For 10 films with (100) faces we computed the mean nearest-neighbour distance, work function, density of states near the Fermi level and surface energy with PBE in VASP 6.6.1, and the results are collected in the table.

| crystal | crystal structure | film | mean nearest-neighbour distance (Å) | work function (eV) | DOS within 0.2 eV of the Fermi level (states/eV per atom) | surface energy (J/m²) |
|---|---|---|---|---|---|---|
| ZrSi(100) | Pnma | 10.5 Å | 2.581 | 2.7 | 0.6 | 2.32 |
| HfTiSi2(100) | Pmn2_1 | 7.4 Å | 2.498 | 3.8 | 0.6 | 1.87 |
| Ti4CN(100) | Cmmm | 3.5 Å | 2.043 | 3.8 | 1.0 | 2.51 |
| NbWMo(100) | Fmm2 | 4.8 Å | 2.556 | 3.9 | 1.4 | 3.24 |
| TiSi(100) | Cmmm | 10.9 Å | 2.620 | 3.9 | 0.7 | 1.58 |
| AlCoCu(100) | I4mm | 7.2 Å | 2.444 | 4.3 | 1.0 | 2.09 |
| AlNiCu(100) | Imm2 | 4.1 Å | 2.485 | 4.4 | 0.9 | 1.89 |
| GaSb(100) | I-4m2 | 8.3 Å | 2.847 | 4.5 | 0.4 | 0.34 |
| NiPtSiGe(100) | Pmn2_1 | 3.5 Å | 2.388 | 4.8 | 0.6 | 1.05 |
| Pt2Si(100) | I4/mmm | 11.9 Å | 2.462 | 5.2 | 0.4 | 1.52 |

Most crystals with a higher density of states near the Fermi level also show a higher surface energy, but this holds as a tendency rather than a rule. An example that breaks the trend is TiSi(100), which has a higher density of states near the Fermi level than ZrSi(100) (0.7 states/eV per atom and 0.6 states/eV per atom) but a surface energy that is lower (1.58 J/m² and 2.32 J/m²). NbWMo(100) has the highest surface energy in the table, at 3.24 J/m², and GaSb(100) has the lowest surface energy, at 0.34 J/m².